Crystals that contain tantalum: density, shear modulus and elastic constant C11

For 10 crystals that contain tantalum we calculated the density, shear modulus and elastic constant C11 with PET-MAD-S 1.6 in UPET 0.3.1. The values are set out in the following table.

| crystal | structure | density (g/cm³) | shear modulus (GPa) | C11 (GPa) |
|---|---|---|---|---|
| Zr2Ta | P3m1 | 9.548 | 14.8 | 156.14 |
| TaAl6W | P4/mmm | 7.190 | 89.8 | 220.66 |
| TaV2 | cubic Laves | 10.498 | 78.6 | 293.13 |
| Ta3W5 | Im-3m | 18.263 | 81.8 | 299.81 |
| TaAlCN | P3m1 | 7.767 | 89.9 | 330.69 |
| HfTa2CN2 | P3m1 | 14.300 | 121.9 | 381.47 |
| Ta4V3C7 | R-3m | 11.168 | 157.3 | 446.69 |
| Zr3TaC4 | Pm-3m | 8.322 | 157.1 | 495.73 |
| HfTa3C4 | Pm-3m | 14.043 | 151.4 | 599.54 |
| TaC | rock salt | 14.432 | 140.9 | 619.80 |

There is a general tendency for the shear modulus to be higher where the elastic constant C11 is higher. TaC and Ta4V3C7 are an exception: the elastic constant C11 of TaC is higher (619.80 GPa against 446.69 GPa), but its shear modulus of 140.9 GPa is lower than that of Ta4V3C7 (157.3 GPa).